In this exercise we look at 8 crystals that contain oxygen. For each one, the density, band gap, volume per atom and formation energy were calculated with r2SCAN+rVV10, using VASP.

| crystal | structure | density (g/cm³) | band gap (eV) | volume per atom (Å³) | formation energy (eV/atom) |
|---|---|---|---|---|---|
| MgTiGe2O5 | P3m1 | 3.924 | 0.45 | 13.99 | -2.00 |
| SrMgO2 | P4/mmm | 4.297 | 2.53 | 13.90 | -2.67 |
| K2TaNbO6 | C2 | 4.768 | 4.23 | 15.60 | -2.81 |
| CsReO4 | I4_1/amd | 5.141 | 4.56 | 20.62 | -1.99 |
| MgZn2CdO4 | P4mm | 5.558 | 0.00 | 12.38 | -1.46 |
| TiBiO3 | cubic perovskite | 8.344 | 0.00 | 12.13 | -2.24 |
| Bi2SeO2 | I4/mmm | 9.574 | 0.83 | 18.35 | -1.16 |
| AuO2 | R-3m | 10.268 | 0.00 | 12.34 | 0.18 |

Of all the crystals listed, CsReO4 has the largest volume per atom, 20.62 Å³, while TiBiO3 has the smallest, 12.13 Å³. There is a clear tendency here: where the band gap is larger, the volume per atom is usually larger too. An exception appears with SrMgO2 and MgTiGe2O5. Although SrMgO2 has the larger band gap (2.53 eV against 0.45 eV), its volume per atom of 13.90 Å³ is smaller than the 13.99 Å³ of MgTiGe2O5.